Crystals with the zinc-blende structure: maximum zone-centre phonon frequency without LO shift and lattice parameter a

Below are 8 crystals with the zinc-blende structure with their maximum zone-centre phonon frequency without LO shift and lattice parameter a. The values come from MS2 calculations in VASP 6.6.1.

```
crystal,"max. phonon at Γ, no LO shift (cm⁻¹)",a (Å)
InN,458.32,5.0011
SiGe,425.60,5.5546
CdS,229.70,5.8790
InP,308.43,5.9044
InAs,208.26,6.1015
ScAs,262.10,6.1135
SiPb,296.15,6.2270
InSb,172.26,6.5236
```

The largest lattice parameter a belongs to InSb (6.5236 Å) and the smallest to InN (5.0011 Å). On the whole, the maximum zone-centre phonon frequency without LO shift is lower where the lattice parameter a is larger.

The tendency does not hold for SiPb and CdS. Although SiPb has the larger lattice parameter a of the two (6.2270 Å, 5.8790 Å), its maximum zone-centre phonon frequency without LO shift of 296.15 cm⁻¹ is higher than the 229.70 cm⁻¹ of CdS. Along InN 5.0011 Å, InP 5.9044 Å, InAs 6.1015 Å, InSb 6.5236 Å, where one element moves down its group, the lattice parameter a rises throughout.